## Defect formation energy, maximum gap near the Fermi level and maximum shift of a host atom calculated for point defects in crystals that contain phosphorus

For 13 point defects in crystals that contain phosphorus, we calculated the defect formation energy, maximum gap near the Fermi level and maximum shift of a host atom with PBEsol, using VASP. The results are collected in the table below.

```
crystal      crystal structure                                                      defect  defect formation energy (eV)  max. gap near the Fermi level (eV)  max. shift of a host atom (Å)
Ca3P2O8                   R-3m                   O vacancy (2-fold site), cell of 51 atoms                          4.77                                 4.2                           0.23
AlGa4AsP4                   Cm            As-on-P antisite (site 1 of 4), cell of 30 atoms                          0.24                                 1.4                           0.07
Al3GaAs2P2                  Cm                         Al-on-Ga antisite, cell of 32 atoms                         -0.31                                 1.3                           0.01
AlGa2AsP2                 P3m1  Al-on-Ga antisite (next to 3 As and 1 P), cell of 24 atoms                         -0.24                                 1.2                           0.01
Al4Ga2As3P3                 Pm           Ga-on-Al antisite (site 1 of 4), cell of 24 atoms                          0.32                                 1.2                           0.01
AlGa2As2P                I-4m2                                Al vacancy, cell of 29 atoms                          3.67                                 1.0                           0.34
Ga2AsP                     R3m                          Ga-on-P antisite, cell of 28 atoms                          2.34                                 0.7                           0.09
ZnGeP2                   I-42d                           Cu interstitial, cell of 33 atoms                          1.72                                 0.6                           0.09
AlGa5As3P3                Pmm2            Ga-on-P antisite (site 1 of 3), cell of 24 atoms                          2.27                                 0.6                           0.08
BP                 zinc blende                           P-on-B antisite, cell of 32 atoms                          4.33                                 0.5                           0.22
InP                zinc blende                          P-on-In antisite, cell of 32 atoms                          2.68                                 0.4                           0.12
Al4SbP3                     Cm            P-on-Al antisite (site 4 of 4), cell of 32 atoms                          2.81                                 0.3                           0.11
AlGaSbP                   Pmm2                          P-on-Ga antisite, cell of 32 atoms                          1.65                                 0.2                           0.21
```

The defect formation energy and the maximum shift of a host atom broadly rise together: a higher defect formation energy usually goes with a larger maximum shift of a host atom. An example that departs from the trend is the Ga-on-P antisite in Ga2AsP. Its defect formation energy of 2.34 eV lies above the 1.65 eV of the P-on-Ga antisite in AlGaSbP, yet its maximum shift of a host atom is smaller: 0.09 Å against 0.21 Å. Defect energies are for neutral defects, with atoms exchanged with the pure elements.